Density and volume per atom of crystals that contain titanium

Calculations with PBEsol+D3(BJ) in VASP 6.6.1 gave the density and volume per atom listed here for 16 crystals that contain titanium. The mean atomic mass is taken from the formula rather than from the calculations.

```
crystal,structure,mean atomic mass (u),density (g/cm³),volume per atom (Å³)
HfTi,WC type,113.2,10.2,18.46
TiTe2,P4/mmm,101.0,6.2,26.99
TiTe2,CdI2 type,101.0,7.1,23.54
TiSe,NiAs type,63.4,6.6,15.87
TiSe,P4/nmm,63.4,5.3,19.87
TiCo,CsCl type,53.4,7.3,12.18
BaTiO3,P1,46.6,6.2,12.49
BaTiO3,cubic perovskite,46.6,6.3,12.39
BaTiO3,R3m,46.6,6.2,12.50
TiSi2,Fddd,34.7,4.3,13.27
TiAl3,I4/mmm,32.2,3.6,15.01
TiO,NiAs type,31.9,5.8,9.16
TiC,WC type,29.9,4.9,10.23
TiC,rock salt,29.9,5.2,9.65
TiNF,Pmmn,27.0,4.1,10.94
TiO2,P4_2/mnm,26.6,4.3,10.19
```

Of all entries, TiTe2 (P4/mmm) has the largest volume per atom (26.99 Å³) and TiO the smallest (9.16 Å³). Where the mean atomic mass is higher, the volume per atom is mostly larger too.

TiCo and TiAl3 go against this tendency. The mean atomic mass of TiCo is higher (53.4 u against 32.2 u), yet its volume per atom is smaller: 12.18 Å³ against 15.01 Å³. The mean volume per atom is 11.35 Å³ for the 5 crystals that contain oxygen and 16.00 Å³ for the others.